This table reports calculated Debye temperature and minimum optical phonon frequency for 17 crystals that contain zinc. The calculations used LDA in SIESTA.

| crystal | structure | elastic Debye temperature (K) | min. optical phonon at Γ (cm⁻¹) |
|---|---|---|---|
| ZnCd2Hg2Te5 | Imm2 | 155.32 | 17.4 |
| MgZn2SeS2 | I-4m2 | 300.09 | 64.2 |
| ZnCdO2 | P4/mmm | 442.25 | -45.5 |
| ZnCdHgS3 | P3m1 | 195.77 | 20.0 |
| Zn2Si | antifluorite | 280.53 | 155.2 |
| Zn3TeS2 | P3m1 | 286.67 | 41.1 |
| Zn2AsBr | P3m1 | 181.70 | 32.2 |
| ZnCdSn2O4 | P4/mmm | 333.45 | -258.8 |
| ZnGaAu | half-Heusler | 131.69 | 162.1 |
| MgZnSe2 | P-6m2 | 240.91 | -78.4 |
| ZnCdHgTe3 | P3m1 | 169.69 | 22.4 |
| ZnHgS2 | P6_3mc | 222.12 | 24.1 |
| TiZn2 | cubic Laves | 497.06 | 103.5 |
| Zn3Te2Se | Imm2 | 231.31 | 48.6 |
| Zn2HgS3 | R3m | 254.73 | 33.5 |
| Zn2PBr | P3m1 | 222.32 | 38.8 |
| ZnCdHgSe3 | P3m1 | 163.60 | 13.0 |

In this set, Debye temperature and minimum optical phonon frequency do not appear to be related in any clear way. Averaged over the 6 crystals that contain mercury, the Debye temperature is 193.54 K. For the remaining crystals, the mean is 286.18 K. Along ZnCdHgS3 195.77 K, ZnCdHgSe3 163.60 K, ZnCdHgTe3 169.69 K, where one element descends its group in the periodic table, the Debye temperature shows no uniform direction. TiZn2 has the highest Debye temperature in the table (497.06 K), and ZnGaAu the lowest Debye temperature (131.69 K). Imaginary phonon frequencies are listed in the table as negative values. Each such entry indicates that the structure is not stable in this form.